# Band gap and mean nearest-neighbour distance results for single layers

For 9 single layers, the band gap and mean nearest-neighbour distance were calculated at the PBE level in CP2K 2026.2. The results are tabulated below.

| crystal | band gap (eV) | mean nearest-neighbour distance (Å) |
|---|---|---|
| Pt3Te2 | 0.00 | 2.689 |
| HfTaSe4 | 0.00 | 2.627 |
| Nb2MoSeS5 | 0.00 | 2.462 |
| Sn2TeSe2S | 0.00 | 2.733 |
| TaMoSe4 | 0.00 | 2.573 |
| W2MoTe3S3 | 1.06 | 2.531 |
| Sn3Se3S2O | 1.16 | 2.473 |
| WMo2Se3S3 | 1.57 | 2.458 |
| Ga2SeS | 1.98 | 2.431 |

- As a rule, where the mean nearest-neighbour distance was larger, the band gap was smaller.
- W2MoTe3S3 and Nb2MoSeS5 went against this trend. W2MoTe3S3 had the larger mean nearest-neighbour distance of the two (2.531 Å against 2.462 Å), yet its band gap was larger: 1.06 eV against 0.00 eV.
- The mean nearest-neighbour distance of Nb2MoSeS5 (2.462 Å) was close to that of Sn3Se3S2O (2.473 Å), while the band gap differed markedly, at 0.00 eV and 1.16 eV.